# Ionisation energy, minimum direct gap and electron affinity of films that contain gallium

The table below lists ionisation energy, minimum direct gap and electron affinity for 9 films that contain gallium. All values were calculated with HSE06@PBE in GPAW 26.7.0. I took structures that had already been relaxed with r2SCAN.

```
crystal           crystal structure    film  ionisation energy (eV)  minimum direct gap (eV)  electron affinity (eV)
Ga3As2P(010)                   Imm2  11.8 Å                   5.364                     2.00                   3.772
GaAlAs2(11-20)                 P3m1  12.0 Å                   5.565                     2.07                   3.733
Ga5As4P(100)                   Imm2   4.0 Å                   5.718                     2.34                   3.381
GaP(110)                zinc blende  13.6 Å                   5.741                     2.44                   4.098
AlGaInAs3(11-20)               P3m1   4.2 Å                   5.747                     2.46                   3.340
Al2GaAs2P(11-20)               P3m1   4.0 Å                   6.073                     2.82                   3.383
LiGaSe2(110)                  I-42d  10.4 Å                   6.644                     3.32                   3.324
LiGaO2(100)                  Pna2_1   8.1 Å                   6.994                     3.68                   3.327
GaB2N3(100)                    Imm2   5.4 Å                   6.728                     3.98                   3.090
```

The largest electron affinity belongs to GaP(110), with 4.098 eV. The smallest belongs to GaB2N3(100), with 3.090 eV. Crystals with a larger minimum direct gap mostly have a smaller electron affinity. It is a tendency, not a strict rule. Compare GaP(110) with GaAlAs2(11-20). GaP(110) has the larger minimum direct gap of the two, 2.44 eV against 2.07 eV. Its electron affinity is still larger, 4.098 eV against 3.733 eV.